The table lists the lattice parameter a and lattice parameter b of 14 crystals of space group Aem2 that contain arsenic, calculated with r2SCAN in VASP.

```
crystal,a (Å),b (Å)
Cd2SiSnAs4,8.5160,8.4977
CdSnAs2,8.6784,8.6806
ZnGeAs2,8.0218,8.0320
Cd2GeSnAs4,8.5342,8.5112
GaInAs2,8.3476,8.3251
CdSiAs2,8.3391,8.2207
MgGa2SiAs4,8.0298,7.9840
MgZnSn2As4,8.4324,8.4316
Al2Ga2SbAs2P,8.1209,8.1239
CdGeAs2,8.4288,8.3832
CdPbAs2,8.7970,8.8291
Zn2GeSnAs4,8.1608,8.1711
MgIn2SnAs4,8.5868,8.5902
CuAg2AsS4,7.8488,8.4528
```

- The data show a general trend of lattice parameter a rising with lattice parameter b.
- For CuAg2AsS4 and CdSiAs2 the trend does not hold: CuAg2AsS4 has the larger lattice parameter b (8.4528 Å, 8.2207 Å for CdSiAs2), and its lattice parameter a of 7.8488 Å is smaller than the 8.3391 Å of CdSiAs2.
- The lattice parameter b ranges from 7.9840 Å for MgGa2SiAs4 to 8.8291 Å for CdPbAs2.